### Results for point defects in crystals that contain gallium: gap between filled and empty levels, outward shift of the neighbours and maximum shift of a host atom

The table lists the gap between filled and empty levels, outward shift of the neighbours and maximum shift of a host atom of 10 point defects in crystals that contain gallium, calculated with r2SCAN in the unnamed plane-wave code.

| crystal | crystal structure | defect | gap between filled and empty levels (eV) | mean outward shift of neighbours (Å) | max. shift of a host atom (Å) |
|---|---|---|---|---|---|
| Al3Ga4InSb6As2 | Pm | Sb vacancy (site 6 of 6), cell of 31 atoms | 0.00 | -0.22 | 0.749 |
| Al3Ga3SbAs5 | P3m1 | Ga vacancy (next to 3 As and 1 Sb), cell of 47 atoms | 0.00 | -0.23 | 0.477 |
| GaInSb2 | C2 | Sb vacancy (next to 2 Ga and 2 In), cell of 35 atoms | 0.00 | -0.32 | 1.132 |
| Ga3InCu4O8 | P2/m | Cu vacancy (site 1 of 2), cell of 31 atoms | 0.00 | 0.06 | 0.085 |
| GaIn3N4 | P-43m | Ga vacancy, cell of 31 atoms | 0.25 | 0.41 | 0.409 |
| Ga2AsP | Pm | Ga vacancy (site 6 of 6), cell of 23 atoms | 0.00 | -0.06 | 0.109 |
| Ga2In2Sb3As | Cm | In-on-Ga antisite (next to 1 As and 3 Sb), cell of 32 atoms | 0.02 | 0.14 | 0.141 |
| GaP | zinc blende | P vacancy, cell of 31 atoms | 0.00 | -0.15 | 0.152 |
| GaInP2 | P3m1 | In vacancy, cell of 35 atoms | 0.00 | -0.27 | 0.337 |
| AlGaInSb2P | C222_1 | Sb-on-P antisite, cell of 24 atoms | 0.60 | 0.19 | 0.208 |

The gap between filled and empty levels mostly follows the outward shift of the neighbours: crystals with a larger outward shift of the neighbours generally show a larger gap between filled and empty levels. Compare the Ga vacancy in GaIn3N4 with the Sb-on-P antisite in AlGaInSb2P: the outward shift of the neighbours is larger for the Ga vacancy in GaIn3N4 (0.41 Å) than for the Sb-on-P antisite in AlGaInSb2P (0.19 Å), while the gap between filled and empty levels of the Ga vacancy in GaIn3N4 (0.25 eV) is smaller than that of the Sb-on-P antisite in AlGaInSb2P (0.60 eV). This is an exception to the tendency. With 0.41 Å, the outward shift of the neighbours of the Ga vacancy in GaIn3N4 is the largest in the table. The outward shift of the neighbours of the Sb vacancy in GaInSb2, -0.32 Å, is the smallest.